We start with 7 films with (110) faces. Their minimum direct gap, electron affinity, surface energy and ionisation energy were calculated with PBEsol in the unnamed code, and the table shows the results.

```
crystal	crystal structure	film	minimum direct gap (eV)	electron affinity (eV)	surface energy (J/m²)	ionisation energy (eV)
In2GeTe(110)	I-42d	6.8 Å	0.497	4.34	0.45	4.65
Mg3ZnO4(110)	P4/mmm	6.3 Å	2.963	2.46	0.94	4.80
SrCaSbI(110)	P4/mmm	13.2 Å	0.318	3.24	0.28	3.56
CdSiP2(110)	I-42d	14.0 Å	1.148	4.43	0.81	5.53
Mg2Ge(110)	antifluorite	9.0 Å	0.220	3.62	0.83	3.84
TiO2(110)	I4_1/amd	12.0 Å	2.273	4.54	1.25	6.80
SrCaTe2(110)	P4/mmm	19.4 Å	1.566	2.95	0.33	4.52
```

The surface energy ranges from 0.28 J/m² for SrCaSbI(110) up to 1.25 J/m² for TiO2(110). If you sort the table by surface energy, you will find that a higher surface energy generally means a higher ionisation energy. One exception is worth pointing out: Mg2Ge(110) has a higher surface energy than In2GeTe(110) (0.83 J/m² against 0.45 J/m²), but its ionisation energy is lower, 3.84 eV compared with 4.65 eV.